In this example we computed the minimum direct gap and ionisation energy of 11 films with (11-20) faces that contain sulfur. Every calculation used PBE0@PBE and was run in GPAW. We did not relax the structures in this step. They had already been relaxed with PBEsol.

| crystal | crystal structure | film | minimum direct gap (eV) | ionisation energy (eV) |
|---|---|---|---|---|
| Zn2SeS(11-20) | R3m | 5.8 Å | 3.983 | 6.94 |
| SnPbSeS(11-20) | R3m | 4.2 Å | 2.701 | 5.45 |
| Cd2SeS(11-20) | P3m1 | 8.4 Å | 3.292 | 6.96 |
| CdS(11-20) | wurtzite | 6.2 Å | 3.708 | 7.11 |
| LiGaS2(11-20) | P3m1 | 11.4 Å | 3.450 | 6.98 |
| MgZnSeS(11-20) | P3m1 | 7.9 Å | 4.416 | 7.25 |
| AlInS3(11-20) | R3c | 9.4 Å | 3.112 | 7.23 |
| Zn3Hg2SeS4(11-20) | – | 8 Å, Se at the surface | 3.085 | 6.79 |
| Zn3TeSeS(11-20) | P3m1 | 8.1 Å | 3.517 | 6.45 |
| BeCdSeS(11-20) | R3m | 3.9 Å | 4.496 | 7.27 |
| CdZnS2(11-20) | P3m1 | 7.9 Å | 3.951 | 7.25 |

As a rule, a higher ionisation energy went along with a larger minimum direct gap in this table. The rule was a tendency, and it had exceptions. The trend did not hold for every pair. AlInS3(11-20) had the higher ionisation energy (7.23 eV against 6.94 eV), yet its minimum direct gap (3.112 eV) was smaller than that of Zn2SeS(11-20) (3.983 eV). The ionisation energy alone did not fix the minimum direct gap. For example, AlInS3(11-20) (7.23 eV) and CdZnS2(11-20) (7.25 eV) were very close in ionisation energy, but their minimum direct gap values, 3.112 eV and 3.951 eV, were clearly apart. The highest ionisation energy in the table belonged to BeCdSeS(11-20), with 7.27 eV, and the lowest to SnPbSeS(11-20), with 5.45 eV.